### Results for crystals that contain sulfur: bulk modulus, mean nearest-neighbour distance and longitudinal speed of sound

Here are the bulk modulus, mean nearest-neighbour distance and longitudinal speed of sound of 10 crystals that contain sulfur. None of these values is taken from experiment: each comes from my own PBE calculation in the unnamed plane-wave code.

```
crystal,structure,bulk modulus (GPa),mean nearest-neighbour distance (Å),longitudinal speed of sound (km/s)
Ge2SeS,R-3m,60.6,2.755,4.948
Sn4Te2SeS5,Cm,31.4,2.673,3.327
LuSc3S4,Pm-3m,99.6,2.634,5.841
MnS,rock salt,52.6,2.545,4.911
Li3SI,R3,25.7,2.537,4.076
In2HgS4,P-42m,31.4,2.520,3.298
Zn2Cd4TeS5,P3m1,52.9,2.487,4.101
ZnCd3SeS3,Amm2,54.0,2.477,4.107
ZnBe2Cd3Se5S,P3m1,53.1,2.417,4.045
InPS4,I-4,16.3,2.141,3.256
```

The bulk modulus ranges from 16.3 GPa for InPS4 up to 99.6 GPa for LuSc3S4. Crystals with a higher longitudinal speed of sound mostly have a higher bulk modulus as well. I note an exception in MnS and ZnBe2Cd3Se5S: MnS has the higher longitudinal speed of sound (4.911 km/s, against 4.045 km/s for ZnBe2Cd3Se5S), while its bulk modulus of 52.6 GPa is lower than the 53.1 GPa of ZnBe2Cd3Se5S.